# Work function and density of states near the Fermi level for films with (10-10) faces

The table lists the work function and density of states near the Fermi level of 11 films with (10-10) faces, calculated with PBEsol in CP2K. Structures had been relaxed with PBE before these calculations.

```
crystal	crystal structure	film	work function (eV)	DOS within 0.2 eV of the Fermi level (states/eV per atom)
RuRe(10-10)	P-3m1	7.1 Å	4.942	0.95
Co2NiSi6(10-10)	P-3m1	13.2 Å	4.899	0.38
Fe2Ni(10-10)	P-3m1	7.0 Å	4.700	0.88
Ta5Nb10As6N9(10-10)	–	7 Å, As at the surface	4.369	0.53
ZnPtSn2(10-10)	P-3m1	7.6 Å	4.248	0.61
PtBi2(10-10)	P31m	17.3 Å	4.230	0.54
Hf3CN2(10-10)	P-3m1	5.6 Å	4.136	0.46
Ti2CN(10-10)	R-3m	5.2 Å	4.049	0.65
LiAg(10-10)	R-3m	5.1 Å	3.651	0.36
LaY(10-10)	NiAs type	9.6 Å	3.283	1.87
Nb2C(10-10)	CdI2 type	10.8 Å	3.230	0.69
```

The density of states near the Fermi level shows no clear dependence on the work function in these data.